Calculation of Fermi velocity and net spin moment per atom for crystals that contain cobalt

The Fermi velocity and net spin moment per atom of 9 crystals that contain cobalt have been calculated with revPBE, using GPAW. The results are collected in the following table. Before the values were calculated, the structures were relaxed with PBEsol.

| crystal | structure | mean Fermi velocity (×10⁵ m/s) | net moment per atom (μB) |
|---|---|---|---|
| CoPt | P4/mmm | 4.032 | 1.12 |
| Al3Co | P-6m2 | 3.955 | 0.10 |
| FeCoNiPt | Pmmm | 3.546 | 1.39 |
| FeCoNiPd | Pmmm | 3.420 | 1.38 |
| FeCo3 | P4/mmm | 3.234 | 1.81 |
| Co3Pd | P-6m2 | 3.032 | 1.35 |
| CoCuAu2 | C2/m | 2.870 | 0.43 |
| Fe2CoNi | P4/mmm | 2.467 | 1.95 |
| CoCu3 | Cu3Au type | 2.373 | 0.30 |

The values show no evident connection between the net spin moment per atom and the Fermi velocity. For Fe2CoNi a net spin moment per atom of 1.95 μB was obtained, the largest in the set, and for Al3Co one of 0.10 μB, the smallest.